Calculated values of mean nearest-neighbour distance and band gap follow for 12 crystals that contain tellurium. Method: HSE06. Program: the unnamed code. The mean atomic mass comes from the formula, not from the calculations.

| crystal | mean atomic mass (u) | mean nearest-neighbour distance (Å) | band gap (eV) |
|---|---|---|---|
| BeTe (zinc blende) | 68 | 2.438 | 2.7 |
| ZnBeTeSe (I-4m2) | 70 | 2.378 | 2.5 |
| ZnBeTeSe (P222_1) | 70 | 2.383 | 2.4 |
| ZnBeTeSe (Pmm2) | 70 | 2.384 | 2.3 |
| Pb2TeSe (C2/m) | 155 | 3.103 | 1.0 |
| Sc2GeTe4 (I-4m2) | 96 | 2.895 | 0.8 |
| SnPb4TeSe4 (R3m) | 139 | 3.080 | 0.6 |
| Pb6Te3SeS2 (Pmmm) | 147 | 3.133 | 0.4 |
| SnPbTe2 (P4/mmm) | 145 | 3.220 | 0.3 |
| Sn3PbTe4 (Pm-3m) | 134 | 3.199 | 0.3 |
| SnTe (rock salt) | 123 | 3.177 | 0.2 |
| PdTe (NiAs type) | 117 | 2.793 | 0.0 |

As a rule, though with exceptions, a crystal with a larger band gap here has a smaller mean nearest-neighbour distance. Pb6Te3SeS2 goes against this. Its band gap is larger than that of PdTe (0.4 eV against 0.0 eV), yet its mean nearest-neighbour distance is larger (3.133 Å against 2.793 Å). Taking the 4 crystals that contain beryllium, the band gap averages 2.5 eV, against 0.5 eV for the remainder. BeTe has the largest band gap in the table, at 2.7 eV, and PdTe the smallest, at 0.0 eV. Whether every one of these crystals can actually be made is not something these calculations reveal. Some are known only on paper.